Scope: 12 crystals of space group R3m. Quantities: formation energy, band gap and mean nearest-neighbour distance. All were calculated with PBE+D3(BJ) in VASP.

```
crystal        formation energy (eV/atom)  band gap (eV)  mean nearest-neighbour distance (Å)
Bi7SbTe12                           −0.22          0.208                               3.0797
BiSb3Te6                            −0.15          0.000                               3.0492
ScBi2SbTe6                          −0.43          0.454                               3.0095
AlSbTe3                             −0.23          0.000                               2.8638
Rb3KSe2Br6Cl6                       −1.22          1.956                               2.7171
KYI2F2                              −2.54          0.448                               2.6368
ScAuTeS                             −0.71          0.000                               2.5109
SiPbAs2                              0.16          0.000                               2.4576
WS2                                 −0.95          0.916                               2.4073
MgCuPCl                             −0.67          0.000                               2.3654
NaAsNF                              −0.96          1.526                               2.1085
BeSiTeC                              0.60          0.000                               2.0187
```

The formation energy of BeSiTeC is the highest in the set (0.60 eV/atom). The formation energy of KYI2F2 is the lowest (−2.54 eV/atom). In most cases, a larger band gap goes with a lower formation energy. The trend fails for Bi7SbTe12 and ScAuTeS. Of the two, Bi7SbTe12 has the larger band gap, at 0.208 eV against 0.000 eV. Yet its formation energy of −0.22 eV/atom is higher than the −0.71 eV/atom of ScAuTeS. A similar band gap does not mean a similar formation energy. ScBi2SbTe6 and KYI2F2 show 0.454 eV and 0.448 eV, but −0.43 eV/atom and −2.54 eV/atom. Grouped by whether they contain tellurium: mean formation energy is −0.19 eV/atom for the 6 that do and −1.03 eV/atom for those that do not.

As a rule, PBE+D3(BJ) underestimates band gaps compared with measurement.